# Survey of films with (100) faces with respect to density of states near the Fermi level and work function

For 18 films with (100) faces, the density of states near the Fermi level and work function were calculated with r2SCAN using VASP. The results are collected in the following table. The atomic positions and cell parameters were fixed at the result of a preceding relaxation with PBEsol.

| crystal | crystal structure | film | DOS within 0.2 eV of the Fermi level (states/eV per atom) | work function (eV) |
|---|---|---|---|---|
| Zr3Ga2(100) | P4/mbm | 3.6 Å | 1.44 | 3.9 |
| TiCd(100) | P4/nmm | 7.2 Å | 1.19 | 3.7 |
| RuP(100) | Pnma | 5.5 Å | 1.01 | 5.0 |
| Ti8CN3(100) | Cmmm | 3.5 Å | 0.97 | 3.6 |
| In2Ni3Au(100) | I4mm | 5.8 Å | 0.83 | 4.5 |
| LaNi2Ge2(100) | I4/mmm | 4.2 Å | 0.82 | 3.9 |
| FeNi(100) | Pmmn | 6.3 Å | 0.81 | 4.0 |
| TiPdSi2(100) | Pmn2_1 | 5.9 Å | 0.61 | 4.6 |
| MnGaNi2(100) | I4/mmm | 7.5 Å | 0.56 | 4.4 |
| TaNbRu2(100) | P2/m | 13.5 Å | 0.51 | 4.4 |
| InNi2Sb(100) | Pmn2_1 | 7.6 Å | 0.50 | 4.6 |
| ZrSi(100) | Pnma | 6.9 Å | 0.47 | 2.6 |
| TaNbCN(100) | Pmm2 | 7.8 Å | 0.45 | 3.7 |
| Zr5CN4(100) | C2/m | 4.7 Å | 0.44 | 4.0 |
| Al3Sn(100) | I4/mmm | 6.4 Å | 0.40 | 4.3 |
| Pd2SiGe(100) | Pmn2_1 | 7.0 Å | 0.34 | 4.6 |
| Zr5C2N3(100) | C2/m | 10.9 Å | 0.28 | 2.4 |
| PdPtSi(100) | C2/m | 13.1 Å | 0.26 | 4.8 |

No crystal in the table exceeds the density of states near the Fermi level of Zr3Ga2(100), which is 1.44 states/eV per atom, and none falls below that of PdPtSi(100), which is 0.26 states/eV per atom. No clear relation between the work function and the density of states near the Fermi level can be seen in this table. For the 3 crystals that contain titanium, the density of states near the Fermi level averages 0.92 states/eV per atom. The corresponding figure for the other crystals is 0.61 states/eV per atom.